The following data cover 9 crystals of space group C2/m. Their density, density of states near the Fermi level and mean nearest-neighbour distance were calculated with PBE+D3(BJ), using GPAW 26.7.0.

```
crystal     density (g/cm³)  DOS within 0.2 eV of the Fermi level (states/eV per atom)  mean nearest-neighbour distance (Å)
YCBr                   4.76                                                        0.3                                2.172
MnCo2O6                4.79                                                        0.7                                1.882
YCI                    5.29                                                        0.3                                2.244
Ta2PdSe2S4             7.14                                                        0.2                                2.439
TaNb2Se6               7.47                                                        0.4                                2.572
Ta2PdSe4S2             7.62                                                        0.2                                2.468
Ta2PdSe6               8.16                                                        0.2                                2.532
VPtTe4                 8.53                                                        0.5                                2.694
NbPtTe4                8.64                                                        0.6                                2.730
```

The largest mean nearest-neighbour distance in the table belongs to NbPtTe4, at 2.730 Å, and the smallest to MnCo2O6, at 1.882 Å. The densities and mean nearest-neighbour distances broadly rise together: crystals with a higher density mostly show a larger mean nearest-neighbour distance. One departure from the tendency involves MnCo2O6 and YCBr. Although MnCo2O6 has the higher density of the two, at 4.79 g/cm³ against 4.76 g/cm³, its mean nearest-neighbour distance of 1.882 Å is smaller than the 2.172 Å of YCBr.